The table lists the density and volume per atom of 7 crystals with the fcc structure, calculated with PBE+D4 in the unnamed plane-wave code.

```
crystal  density (g/cm³)  volume per atom (Å³)
Rh                  12.6                  13.6
Pt                  21.3                  15.2
Sb                   7.7                  26.1
Nb                   8.4                  18.4
Pb                  11.3                  30.4
Ir                  22.6                  14.1
Ca                   1.6                  41.8
```

At 22.6 g/cm³, the density of Ir is the highest in the set. That of Ca, 1.6 g/cm³, is the lowest. As a rule, though with exceptions, the crystals with a higher density have a smaller volume per atom. The tendency does not hold for Pt and Rh. The density of Pt is higher, 21.3 g/cm³ against 12.6 g/cm³, but its volume per atom, 15.2 Å³, is larger than that of Rh, 13.6 Å³. For Pt the volume per atom is the larger, yet the density is also the higher. This is explained by the mean atomic mass: 195 u for Pt, compared with 103 u for Rh.